## Results for films with (001) faces: mean nearest-neighbour distance and surface energy

We calculated the mean nearest-neighbour distance and surface energy of 12 films with (001) faces with MACE-MPA-0, using MACE, and collected the results in this table.

\begin{tabular}{lrrrr}
\hline
crystal & crystal structure & film & mean nearest-neighbour distance (Å) & surface energy (J/m²) \\
\hline
VO2(001) & rutile & 7.1 Å & 1.86 & 1.363 \\
Fe2CoRh(001) & Cmcm & 6.2 Å & 2.48 & 2.028 \\
Sr(001) & fcc & 15.0 Å & 4.25 & 0.281 \\
ZnSiO3(001) & C2/m & 11.0 Å & 1.78 & 0.670 \\
FeAgAs(001) & P4/nmm & 18.0 Å & 2.47 & 0.552 \\
W2MoSi6(001) & C222 & 13.2 Å & 2.54 & 1.788 \\
NiRuGe2(001) & P2\_1 & 9.5 Å & 2.43 & 1.512 \\
HfTiO4(001) & P2\_1/c & 10.4 Å & 1.91 & 0.984 \\
PdSi(001) & P2\_13 & 7.3 Å & 2.49 & 0.736 \\
TaW2(001) & Fmmm & 20.4 Å & 2.76 & 3.384 \\
SrIn2Pt(001) & Cmcm & 15.7 Å & 2.88 & 0.736 \\
Al3Ru2(001) & I4/mmm & 21.4 Å & 2.55 & 1.446 \\
\hline
\end{tabular}

Among these, TaW2(001) has the highest surface energy (3.384 J/m²) and Sr(001) has the lowest surface energy (0.281 J/m²). Sorting by surface energy doesn't bring the mean nearest-neighbour distance into any clear order here.